Calculated maximum shift of a host atom, density of states near the Fermi level and outward shift of the neighbours for zinc vacancies

The table lists maximum shift of a host atom, density of states near the Fermi level and outward shift of the neighbours for 8 zinc vacancies, all calculated with PBEsol in VASP 6.6.1.

```
crystal    crystal structure                                        defect  max. shift of a host atom (Å)  DOS within 0.4 eV of the Fermi level (states/eV per atom)  mean outward shift of neighbours (Å)
Zn3Pd                  P-6m2  Zn vacancy (next to 12 Zn), cell of 35 atoms                          0.062                                                       0.35                                -0.044
HfZn2            cubic Laves                  Zn vacancy, cell of 23 atoms                          0.076                                                       0.95                                -0.072
ZnRu2Ge               P4/mmm                  Zn vacancy, cell of 31 atoms                          0.086                                                       0.97                                 0.016
LuZnCuAs2               P3m1                  Zn vacancy, cell of 29 atoms                          0.144                                                       0.20                                -0.124
Zn2AgAu              Heusler                  Zn vacancy, cell of 31 atoms                          0.172                                                       0.26                                -0.084
Mg2ZnCuO4              P-6m2                  Zn vacancy, cell of 31 atoms                          0.218                                                       0.25                                 0.144
MgZn                P6_3/mmc                  Zn vacancy, cell of 35 atoms                          0.262                                                       0.31                                -0.141
CaZn2SbAs               P3m1    Zn vacancy (4-fold site), cell of 29 atoms                          0.298                                                       0.17                                -0.193
```

At the top of the range in maximum shift of a host atom stood the Zn vacancy in CaZn2SbAs with 0.298 Å, and at the bottom the Zn vacancy in Zn3Pd with 0.062 Å. Where the density of states near the Fermi level was higher, the maximum shift of a host atom was mostly smaller. The comparison of the Zn vacancy in MgZn with the Zn vacancy in LuZnCuAs2 ran the other way. With 0.31 states/eV per atom against 0.20 states/eV per atom, the Zn vacancy in MgZn had the higher density of states near the Fermi level, yet its maximum shift of a host atom of 0.262 Å was larger than the 0.144 Å of the Zn vacancy in LuZnCuAs2. A further case was recorded for the Zn vacancy in ZnRu2Ge and the Zn vacancy in Zn3Pd. Of the two, the Zn vacancy in ZnRu2Ge had the higher density of states near the Fermi level, at 0.97 states/eV per atom against 0.35 states/eV per atom. Its maximum shift of a host atom, however, was larger: 0.086 Å for the Zn vacancy in ZnRu2Ge against 0.062 Å for the Zn vacancy in Zn3Pd.